### Crystals of space group P3m1 compared by band gaps

Calculations with revPBE+D3(BJ) in Quantum ESPRESSO supplied the band gaps shown for the 9 crystals of space group P3m1 in this table. The crystal structures used here had been relaxed beforehand with PBEsol. Mean atomic masses are listed for reference. They follow from the formulas rather than from the calculations.

| crystal | mean atomic mass (u) | band gap (eV) |
|---|---|---|
| Ga4SbAs2P | 72.68 | 0.000 |
| In6AsP5 | 76.56 | 0.414 |
| Al2GaAsP2 | 43.43 | 1.462 |
| GaInSb2 | 107.02 | 0.000 |
| Ga6AsP5 | 54.01 | 1.402 |
| CaZnO2 | 34.36 | 2.440 |
| Al4SbAs2P | 51.31 | 0.534 |
| MgSiN2 | 20.10 | 1.659 |
| Al5GaAs3N3 | 39.28 | 0.000 |

Crystals with a higher mean atomic mass tend to have a smaller band gap, though the trend is not strict. Among the crystals that break the pattern are Ga6AsP5 and Al5GaAs3N3, where a higher mean atomic mass for Ga6AsP5 (54.01 u against 39.28 u) goes with a larger band gap (1.402 eV against 0.000 eV). Averaged over the 3 crystals that contain antimony, the band gap is 0.178 eV, against 1.230 eV for the rest.